The following table contains band gap and mean nearest-neighbour distance for 6 crystals of two elements. The values were calculated with VASP at the PBE+D3 level.

| crystal | structure | band gap (eV) | mean nearest-neighbour distance (Å) |
|---|---|---|---|
| CaTl3 | Cu3Au type | 0.000 | 3.4040 |
| InAs | zinc blende | 0.000 | 2.6582 |
| ZnAu | CsCl type | 0.000 | 2.7414 |
| InAu | rock salt | 0.000 | 2.8252 |
| LiBi | P4/mmm | 0.000 | 3.1418 |
| GaTe | P6_3/mmc | 0.178 | 2.5661 |

Where the band gap is larger, the mean nearest-neighbour distance is, as a rule, smaller. The mean nearest-neighbour distance ranges from 2.5661 Å for GaTe to 3.4040 Å for CaTl3.